### Films that contain phosphorus: ionisation energy and minimum direct gap

For 11 films that contain phosphorus, the ionisation energy and minimum direct gap were calculated with LAK, using VASP, and the results are collected in the following table. The geometries entering these calculations come from an earlier relaxation with PBEsol.

| crystal | crystal structure | film | ionisation energy (eV) | minimum direct gap (eV) |
|---|---|---|---|---|
| BP(110) | zinc blende | 8.0 Å | 6.0 | 1.63 |
| GaInP2(11-20) | R3m | 8.0 Å | 5.7 | 2.24 |
| AlP(10-10) | wurtzite | 6.7 Å | 6.1 | 2.86 |
| Al2GaInP4(010) | Cm | 7.9 Å | 6.0 | 2.16 |
| InP(110) | – | 8 Å, P at the surface | 5.6 | 1.93 |
| BaPCl(010) | Cc | 4.7 Å | 3.9 | 1.75 |
| AgP2(001) | P2_1/c | 14.2 Å | 5.4 | 0.64 |
| In2SbP(110) | – | 8 Å, Sb at the surface | 4.4 | 0.97 |
| Al6SbAs2P3(100) | C2 | 12.0 Å | 5.6 | 1.40 |
| Al3Sb2P(100) | Imm2 | 8.4 Å | 5.4 | 1.50 |
| Al2PN(11-20) | P3m1 | 3.5 Å | 6.0 | 3.17 |

The minimum direct gap is largest for Al2PN(11-20), at 3.17 eV, and smallest for AgP2(001), at 0.64 eV. In general, a higher ionisation energy goes together with a larger minimum direct gap. An exception is Al6SbAs2P3(100). Its ionisation energy of 5.6 eV exceeds the 3.9 eV of BaPCl(010), but its minimum direct gap, 1.40 eV, is smaller than that of BaPCl(010), 1.75 eV. Of the crystals in the table, 3 contain antimony. Their mean minimum direct gap is 1.29 eV, and that of the others 2.05 eV.